Calculated maximum shift of a host atom and outward shift of the neighbours for point defects in crystals that contain selenium

The table below lists the maximum shift of a host atom and outward shift of the neighbours of 15 point defects in crystals that contain selenium, calculated with PBE+D3(BJ) in GPAW 26.7.0.

| crystal | crystal structure | defect | max. shift of a host atom (Å) | mean outward shift of neighbours (Å) |
|---|---|---|---|---|
| TiSe2 | CdI2 type | Se vacancy, cell of 26 atoms | 0.29 | 0.28 |
| GaInSe2 | P-6m2 | Se-on-Ga antisite, cell of 32 atoms | 0.96 | 0.23 |
| WMoSe4 | P-6m2 | Se-on-Mo antisite, −1.2% biaxial strain in the (0001) plane, cell of 24 atoms | 0.47 | 0.18 |
| TaMo3Se8 | P-6m2 | Se-on-Mo antisite (site 2 of 2), cell of 36 atoms | 0.20 | 0.15 |
| Ga5In3Te3Se5 | P3m1 | In-on-Ga antisite (site 2 of 5), cell of 48 atoms | 0.15 | 0.14 |
| HfSnSe2S2 | P3m1 | Sn vacancy, cell of 23 atoms | 1.72 | 0.12 |
| GaSe | R3m | Ga-on-Se antisite (site 1 of 2), cell of 52 atoms | 0.17 | 0.09 |
| Sn3Se5S | P3m1 | S vacancy, cell of 35 atoms | 0.69 | 0.04 |
| TiSn2Se2S4 | P-3m1 | Ti vacancy, cell of 35 atoms | 0.12 | 0.04 |
| Mo4Te2Se3S3 | Pm | Se vacancy (site 1 of 3), cell of 23 atoms | 0.09 | −0.03 |
| Ga2SeS | P-6m2 | S-on-Se antisite, cell of 32 atoms | 0.03 | −0.03 |
| HfTiSe2S2 | P2/m | Ti-on-Hf antisite, cell of 24 atoms | 0.09 | −0.08 |
| TiSnSeS3 | P3m1 | S-on-Sn antisite, cell of 24 atoms | 0.11 | −0.09 |
| HfTi4Se10 | P-3m1 | Ti vacancy (site 2 of 2), cell of 44 atoms | 0.13 | −0.11 |
| InSe | P-6m2 | In-on-Se antisite (site 1 of 2), −2% biaxial strain in the (0001) plane, cell of 32 atoms | 0.13 | −0.12 |

The maximum shift of a host atom and the outward shift of the neighbours tend to rise together: where the maximum shift of a host atom is larger, the outward shift of the neighbours is usually larger too. An exception: the In-on-Se antisite in InSe has a larger maximum shift of a host atom than the S-on-Se antisite in Ga2SeS (0.13 Å and 0.03 Å), but the outward shift of the neighbours of the In-on-Se antisite in InSe, −0.12 Å, is smaller than that of the S-on-Se antisite in Ga2SeS, −0.03 Å. The largest outward shift of the neighbours in the table belongs to the Se vacancy in TiSe2, with 0.28 Å. The smallest belongs to the In-on-Se antisite in InSe, with −0.12 Å.